# Poisson's ratio, volume per atom and Young's modulus for crystals that contain silicon

I calculated the Poisson's ratio, volume per atom and Young's modulus of 19 crystals that contain silicon with PET-OMat-S+D3(BJ), using UPET 0.3.1, and put the results in the table below. The mean atomic mass column comes straight from the chemical formula, not from the calculations.

| crystal | Poisson's ratio | volume per atom (Å³) | Young's modulus (GPa) | mean atomic mass (u) |
|---|---|---|---|---|
| ZrHf3Si4S4 (I4mm) | 0.20 | 16.26 | 247.69 | 72.3 |
| CdCu2SiTe4 (Ama2) | 0.34 | 27.44 | 52.43 | 97.2 |
| CdMoSiO6 (P312) | 0.31 | 11.39 | 152.27 | 36.9 |
| Mg3Si2SnN6 (P31m) | 0.28 | 11.70 | 190.96 | 27.7 |
| ZrSiS4 (P2/m) | 0.24 | 19.96 | 65.21 | 41.3 |
| Ti3Si3N8 (P-6) | 0.36 | 12.09 | 146.31 | 24.3 |
| SiSnSe2S2 (Pm) | 0.27 | 22.25 | 49.47 | 61.5 |
| SiGeSn2 (R3m) | 0.24 | 28.03 | 79.55 | 84.5 |
| ZrSiC2 (P6_3mc) | 0.36 | 13.24 | 130.50 | 35.8 |
| MgInSiN3 (Cc) | 0.27 | 12.08 | 217.35 | 34.9 |
| MgZnIn2Si2N6 (P1) | 0.27 | 11.99 | 217.78 | 38.3 |
| ZrHfSi2S2 (Imma) | 0.20 | 16.35 | 244.67 | 65.0 |
| WMoSi4 (P2) | 0.23 | 13.12 | 361.11 | 65.4 |
| ZrPtSi (half-Heusler) | 0.32 | 18.61 | 173.01 | 104.8 |
| ZnSiN2 (R-3m) | 0.34 | 8.56 | 251.53 | 30.4 |
| MgZnSi2As4 (I-4) | 0.28 | 22.30 | 89.41 | 55.7 |
| Mg2SiPbP4 (I-4) | 0.31 | 23.15 | 73.68 | 51.0 |
| TiPtSi (half-Heusler) | 0.31 | 16.52 | 194.22 | 90.3 |
| Sr2CaGa3Si3H3 (R3) | 0.18 | 17.57 | 110.81 | 42.6 |

WMoSi4 has the highest Young's modulus in the table at 361.11 GPa, and SiSnSe2S2 has the lowest Young's modulus at 49.47 GPa. As a rough trend, the entries with a larger volume per atom have a lower Young's modulus. One case that doesn't fit is ZrHf3Si4S4 compared with CdMoSiO6. The volume per atom of ZrHf3Si4S4 is 16.26 Å³ and that of CdMoSiO6 is 11.39 Å³, but the Young's modulus of ZrHf3Si4S4 (247.69 GPa) is higher than the 152.27 GPa of CdMoSiO6. A further case is SiGeSn2 against SiSnSe2S2. Although SiGeSn2 has the larger volume per atom (28.03 Å³ vs. 22.25 Å³), the Young's modulus of SiGeSn2 is higher than that of SiSnSe2S2, 79.55 GPa vs. 49.47 GPa. With a volume per atom of 13.24 Å³ for ZrSiC2 and 13.12 Å³ for WMoSi4, the two are close, yet the Young's modulus comes out at 130.50 GPa and 361.11 GPa.